# Computed degree of spin polarisation near the Fermi level, density of states near the Fermi level and maximum atomic spin moment for crystals of space group I4/mmm

We calculated the degree of spin polarisation near the Fermi level, density of states near the Fermi level and maximum atomic spin moment of 9 crystals of space group I4/mmm with rSCAN, using VASP 6.6.1, and collected the results in this table. These calculations start from structures that were relaxed with PBEsol beforehand.

| crystal | degree of spin polarisation (%) | DOS within 0.2 eV of the Fermi level (states/eV per atom) | max. spin moment of an atom (μB) |
|---|---|---|---|
| Mn5Cu3 | 33.77 | 0.587 | 3.51 |
| Hf2Cr3N5 | 1.45 | 0.225 | 2.85 |
| Ca2Fe2S2OF2 | 51.03 | 0.273 | 3.48 |
| ZrRu2N3 | 48.99 | 0.316 | 0.62 |
| Mn3Sn | 57.12 | 0.480 | 3.68 |
| LaMn2Ge2 | 9.43 | 0.769 | 3.32 |
| Pr2CuO4 | 96.04 | 1.776 | 1.72 |
| Sr2Fe2S2OF2 | 83.21 | 0.241 | 3.51 |
| Mn3Ga | 59.54 | 0.552 | 3.36 |

The maximum atomic spin moment doesn't follow the degree of spin polarisation near the Fermi level in any obvious pattern across this table. For the 4 crystals that contain manganese, the mean maximum atomic spin moment comes to 3.47 μB. The remaining crystals average 2.44 μB. Among these, Mn3Sn has the largest maximum atomic spin moment (3.68 μB) and ZrRu2N3 has the smallest maximum atomic spin moment (0.62 μB).